# Table of longitudinal speed of sound and mean nearest-neighbour distance for crystals that contain copper

UPET was used to calculate the longitudinal speed of sound and mean nearest-neighbour distance of 18 crystals that contain copper with PET-MAD-S 1.6, and the results were entered in the table.

| crystal | longitudinal speed of sound (km/s) | mean nearest-neighbour distance (Å) |
|---|---|---|
| CuAg5Sn6 (R-3) | 3.1 | 2.7279 |
| ZnCu2GeTeSe3 (P1) | 4.1 | 2.4326 |
| Cu5Mo (P6_322) | 5.0 | 2.5578 |
| Nb3Cu (Cmmm) | 4.9 | 2.7013 |
| CuGeAsSe (R3m) | 4.4 | 2.3704 |
| In4Cu (Ccce) | 2.8 | 2.7113 |
| Ga2Cu2Te3S (C2) | 4.1 | 2.4134 |
| AlCuW2O8 (C2/c) | 5.6 | 1.8629 |
| Ba2Cu2AsP (P-6m2) | 4.3 | 2.7581 |
| Al4CuW (I4/mmm) | 5.6 | 2.5818 |
| Cu2AgPt (I4/mmm) | 4.1 | 2.6522 |
| Be2InCuS4 (I-42m) | 6.0 | 2.2025 |
| CuAgAu2Sn2 (Immm) | 3.2 | 2.7460 |
| MgCu2PbTe4 (I-4) | 3.2 | 2.6518 |
| Al2Cu2TeS3 (C2) | 5.3 | 2.3233 |
| GaCuTe2 (P4/mmm) | 3.7 | 2.8231 |
| InCu4Sn (F-43m) | 3.9 | 2.6552 |
| InCuAg2Au (R3m) | 3.2 | 2.7784 |

Be2InCuS4 showed the highest longitudinal speed of sound in the table (6.0 km/s), while the lowest longitudinal speed of sound, 2.8 km/s, was found for In4Cu. The crystals with the higher longitudinal speed of sound generally had the smaller mean nearest-neighbour distance. Compared with MgCu2PbTe4, Ba2Cu2AsP had a higher longitudinal speed of sound, 4.3 km/s against 3.2 km/s, but a larger mean nearest-neighbour distance, 2.7581 Å against 2.6518 Å, contrary to the tendency. For the 3 crystals that contain aluminium, the mean longitudinal speed of sound came to 5.5 km/s. The remaining crystals averaged 4.0 km/s.